Maximum instantaneous d-shell moment and maximum lasting d-shell moment of crystals of the Cu3Au type

For 14 crystals of the Cu3Au type I have computed the maximum instantaneous d-shell moment and maximum lasting d-shell moment with PBEsol+DMFT, using w2dynamics 1.1.5 on the bands of Quantum ESPRESSO 7.5. The results are collected in the table below. Before these calculations, I relaxed the structures with a different method, r2SCAN. DMFT describes the paramagnet at 600 K. The column of mean atomic masses stands apart from the others: its values follow from the composition alone.

```
crystal,mean atomic mass (u),max. instantaneous moment of a d shell (μB),max. lasting moment of a d shell (μB)
Ni3Ge,62,1.00,0.08
NiPt3,161,1.08,0.48
Au3Rh,173,1.20,0.24
Rh3Sb,108,1.23,0.03
TaRh3,122,1.26,0.05
AuRh3,126,1.31,0.27
TaRu3,121,1.55,0.14
Ti3Sn,66,1.70,0.37
Co3Pt,93,1.73,1.09
CoNi3,59,1.80,1.42
VIr3,157,1.82,0.14
FeNi3,58,2.77,2.56
Mn3Ge,59,3.20,2.83
Mn3Ga,59,3.43,3.18
```

Of the crystals in the table, Mn3Ga has the largest maximum instantaneous d-shell moment, 3.43 μB, and Ni3Ge the smallest, 1.00 μB. By and large, maximum instantaneous d-shell moment and maximum lasting d-shell moment move in the same direction in this table. A counterexample: TaRu3 (maximum instantaneous d-shell moment 1.55 μB, maximum lasting d-shell moment 0.14 μB) and NiPt3 (maximum instantaneous d-shell moment 1.08 μB, maximum lasting d-shell moment 0.48 μB). The maximum instantaneous d-shell moment of TaRu3 is larger, yet its maximum lasting d-shell moment is smaller. A further exception concerns VIr3 and Ti3Sn: VIr3 has the larger maximum instantaneous d-shell moment (1.82 μB against 1.70 μB), yet its maximum lasting d-shell moment of 0.14 μB is smaller than the 0.37 μB of Ti3Sn.